Mean nearest-neighbour distance and density of crystals of space group Fm-3m

Below are 14 crystals of space group Fm-3m. The mean nearest-neighbour distance and density in the table come from MACE-MPA-0 calculations run in MACE 0.3.16.

\begin{tabular}{lrr}
\hline
crystal & mean nearest-neighbour distance (Å) & density (g/cm³) \\
\hline
WMoO6 & 1.92 & 5.45 \\
Mg2Sc6N & 2.46 & 2.86 \\
Sr2ZrFeO6 & 2.15 & 5.25 \\
K2ZrRuO6 & 2.15 & 4.54 \\
Sr2ZnWO6 & 2.14 & 6.60 \\
Mg2ZrPbO6 & 2.23 & 5.13 \\
SrGe2PbO6 & 2.11 & 7.56 \\
Mg2ZrTiO6 & 2.12 & 3.71 \\
Cs2TlMoF6 & 2.44 & 4.97 \\
AlRu3 & 2.62 & 9.85 \\
Cs2AgPCl6 & 2.74 & 3.55 \\
K2VTlF6 & 2.30 & 3.81 \\
PrCd3 & 3.17 & 8.07 \\
TaNb3 & 2.87 & 10.44 \\
\hline
\end{tabular}

Sorting by density does not put the mean nearest-neighbour distance in any recognizable order. Of all entries, PrCd3 has the largest mean nearest-neighbour distance (3.17 Å), while the mean nearest-neighbour distance of WMoO6 is smallest (1.92 Å).